### Results for crystals that contain indium: effective electron mass, formation energy, volume per atom and effective hole mass

Below are 9 crystals that contain indium with their effective electron mass, formation energy, volume per atom and effective hole mass. All values come from PBE calculations run in VASP.

```
crystal,electron mass (mₑ),formation energy (eV/atom),volume per atom (Å³),hole mass (mₑ)
AlGa2In3P6 (P3m1),0.09,-0.320,23.607,0.22
Ga3In2AsP4 (Imm2),0.05,-0.310,23.584,0.13
Sr2TaInN4 (C2/m),0.32,-0.630,14.473,0.47
HfInN2F (P-6m2),0.09,-0.834,14.333,0.13
Y4AlInN6 (Pmmn),0.34,-1.163,13.563,0.44
Y2ScInN4 (Cccm),0.31,-1.219,13.560,0.41
InB3O6 (C2),0.60,-2.212,12.467,2.72
Sc2AlGaIn2N6 (Pmm2),0.17,-0.629,11.316,0.54
InBN2 (R-3m),0.75,0.932,9.121,0.48
```

At the two ends of the volume per atom range are AlGa2In3P6, with 23.607 Å³, and InBN2, with 9.121 Å³. Sorting by effective hole mass roughly reverses the order by volume per atom: a larger effective hole mass mostly goes with a smaller volume per atom. The tendency does not hold for Sr2TaInN4 and Y2ScInN4. With an effective hole mass of 0.47 mₑ against 0.41 mₑ, Sr2TaInN4 still has a volume per atom of 14.473 Å³, which is larger than the 13.560 Å³ of Y2ScInN4. The same happens for InB3O6 compared with InBN2. With 2.72 mₑ against 0.48 mₑ, InB3O6 has the larger effective hole mass of the two, while its volume per atom (12.467 Å³) is larger than that of InBN2 (9.121 Å³).